**Band gap, mean nearest-neighbour distance and density of crystals of space group Pm that contain germanium**

The 11 crystals of space group Pm that contain germanium in the table below were treated with vdW-DF-C09 in SIESTA 5.4.2, and their calculated band gap, mean nearest-neighbour distance and density are listed.

| crystal | band gap (eV) | mean nearest-neighbour distance (Å) | density (g/cm³) |
|---|---|---|---|
| Si3Ge3N8 | 3.1 | 1.775 | 4.23 |
| Si2Ge3SnN8 | 2.0 | 1.810 | 4.79 |
| HfGe5N8 | 1.4 | 1.869 | 5.82 |
| Ge5SnN8 | 1.2 | 1.875 | 5.36 |
| Ge4Se3S | 0.6 | 2.569 | 5.24 |
| Sr4Ca4Ge3Sn | 0.4 | 3.129 | 3.82 |
| Ge3Sn3N8 | 0.3 | 1.921 | 5.58 |
| Pd3PtIr2Ge3 | 0.0 | 2.495 | 13.63 |
| PdIrGe | 0.0 | 2.482 | 13.68 |
| PdPtGe | 0.0 | 2.529 | 13.57 |
| CoNiPt2Ge4 | 0.0 | 2.396 | 11.17 |

Of the crystals in the table, 5 contain nitrogen. Their mean band gap is 1.6 eV, whereas the remaining crystals average 0.2 eV. Crystals with a higher density generally have a smaller band gap. The comparison of HfGe5N8 with Sr4Ca4Ge3Sn runs counter to this trend. Although HfGe5N8 has the higher density of the two (5.82 g/cm³ against 3.82 g/cm³), its band gap is larger (1.4 eV against 0.4 eV). Calculations of this kind do not show whether all of these crystals can be made, and some of them exist only on paper.